**Calculated values of c-axis phonon-limited resistivity at 300 K, density of states near the Fermi level, product of resistivity and mean free path and Drude plasma energy for crystals of space group R-3m**

For 13 crystals of space group R-3m, the c-axis phonon-limited resistivity at 300 K, density of states near the Fermi level, product of resistivity and mean free path and Drude plasma energy were calculated with PBEsol using the unnamed code. The results are tabulated below.

| crystal | c-axis phonon-limited resistivity at 300 K (μΩ cm) | DOS within 0.2 eV of the Fermi level (states/eV per atom) | resistivity × mean free path (×10⁻¹⁶ Ω m²) | Drude plasma energy (eV) |
|---|---|---|---|---|
| HfTiC2 | 13 | 0.150 | 25.2 | 3.6 |
| ZrTiC2 | 14 | 0.155 | 27.5 | 3.4 |
| Hf2PC | 38 | 0.300 | 12.8 | 5.2 |
| HfNbC2 | 17 | 0.310 | 10.5 | 5.7 |
| TiNbC2 | 16 | 0.311 | 9.8 | 5.8 |
| ZrNbC2 | 17 | 0.316 | 10.9 | 5.6 |
| Ga2SbP | 25 | 0.427 | 8.8 | 7.9 |
| Nb2GaC | 26 | 0.437 | 11.8 | 4.9 |
| Sc2AsO | 70 | 0.439 | 14.3 | 3.9 |
| AuSn2 | 19 | 0.441 | 10.2 | 7.4 |
| Nb2AlC | 32 | 0.538 | 12.6 | 4.5 |
| Hf2Al3Pd | 26 | 0.888 | 14.9 | 3.6 |
| Sc | 46 | 1.859 | 10.7 | 3.4 |

Of all entries, Sc2AsO gave the highest c-axis phonon-limited resistivity at 300 K (70 μΩ cm) and HfTiC2 the lowest (13 μΩ cm). The density of states near the Fermi level mostly rose with the c-axis phonon-limited resistivity at 300 K across the table. An exception appeared between Hf2PC and AuSn2. The c-axis phonon-limited resistivity at 300 K was 38 μΩ cm for Hf2PC and 19 μΩ cm for AuSn2, but the density of states near the Fermi level was 0.300 states/eV per atom and 0.441 states/eV per atom, so the density of states near the Fermi level of Hf2PC was lower.